# Distance to the site's neighbours, gap between filled and empty levels and change in volume per atom for point defects in crystals that contain oxygen

The values in the table are not measured but calculated: distance to the site's neighbours, gap between filled and empty levels and change in volume per atom for 9 point defects in crystals that contain oxygen, obtained with HSE06 in the unnamed code.

```
crystal    crystal structure                      defect  mean distance to neighbours (Å)  gap between filled and empty levels (eV)  change in volume (%)
ZnGeO3                   R3c  Si-doped, cell of 40 atoms                           1.8253                                       3.9                −1.424
MnNiHO3               Cmc2_1  Al-doped, cell of 24 atoms                           1.8729                                       3.6                −1.522
LaAlO3                  R-3c  Co-doped, cell of 40 atoms                           1.9647                                       3.0                 1.199
CrIn2TeO8               Cmmm   F-doped, cell of 24 atoms                           2.0041                                       2.0                 1.054
BeO                 P4_2/mnm  Se-doped, cell of 32 atoms                           2.0246                                       6.6                 7.601
Ba3V2O8                 R-3m                     3.12% P                           2.2291                                       1.7                 3.557
ZnO              zinc blende                    12.5% Pb                           2.2496                                       1.7                 8.242
GeO2                  P3_121                    2.08% Se                           2.2800                                       3.5                 2.496
Al2O3                   C2/m   P-doped, cell of 60 atoms                           2.3205                                       1.6                 2.333
```

- Looking down the change in volume per atom column, the largest value belongs to ZnO with 12.5% Pb (8.242 %) and the smallest to Al-doped MnNiHO3 (−1.522 %).
- If we order the crystals by change in volume per atom, the distance to the site's neighbours mostly increases along the list as well.
- Not every pair follows this. Although Se-doped BeO has a larger change in volume per atom than P-doped Al2O3 (7.601 % against 2.333 %), its distance to the site's neighbours is smaller (2.0246 Å against 2.3205 Å).